Computed work function, mean nearest-neighbour distance and surface energy: films that contain lanthanum

Listed below are 13 films that contain lanthanum together with their work function, mean nearest-neighbour distance and surface energy. All values were calculated with PBE using VASP.

| crystal | crystal structure | film | work function (eV) | mean nearest-neighbour distance (Å) | surface energy (J/m²) |
|---|---|---|---|---|---|
| LaC2(110) | I4/mmm | 5.6 Å | 2.21 | 1.746 | 0.56 |
| LaMn2Si2(101) | I4/mmm | 3.8 Å | 4.62 | 2.497 | 1.71 |
| LaSi(100) | Cmcm | 4.6 Å | 2.90 | 2.664 | 1.15 |
| LaZn(110) | CsCl type | 8.0 Å | 3.14 | 3.175 | 0.76 |
| LaNiSi2(001) | Cmcm | 4.1 Å | 3.66 | 2.497 | 1.32 |
| LaHg(110) | CsCl type | 11.1 Å | 2.97 | 3.307 | 0.67 |
| LaP(001) | rock salt | 18.1 Å | 3.73 | 2.975 | 0.59 |
| SrLaI4(001) | C2/c | 9.3 Å | 2.46 | 3.267 | 0.28 |
| LaNiBN(100) | P4/nmm | 7.5 Å | 2.96 | 1.864 | 1.50 |
| LaTe(001) | rock salt | 9.7 Å | 2.68 | 3.151 | 0.36 |
| LaPt2SiGe(100) | P4/nmm | 4.4 Å | 4.08 | 2.553 | 1.14 |
| LaB6(110) | Pm-3m | 14.7 Å | 4.92 | 1.865 | 2.78 |
| LaY(10-10) | NiAs type | 6.4 Å | 3.08 | 3.451 | 0.81 |

The highest surface energy in the table is found for LaB6(110) (2.78 J/m²), the lowest for SrLaI4(001) (0.28 J/m²). When the crystals are compared by work function, those with the larger values are mostly found to have a higher surface energy too. LaP(001) and LaSi(100) go against this. Although the work function of LaP(001) (3.73 eV) is larger than that of LaSi(100) (2.90 eV), a lower surface energy is obtained for LaP(001): 0.59 J/m² against 1.15 J/m². Likewise, LaZn(110) is found to have a larger work function than LaNiBN(100) (3.14 eV and 2.96 eV, respectively), yet a surface energy that is lower (0.76 J/m² and 1.50 J/m²).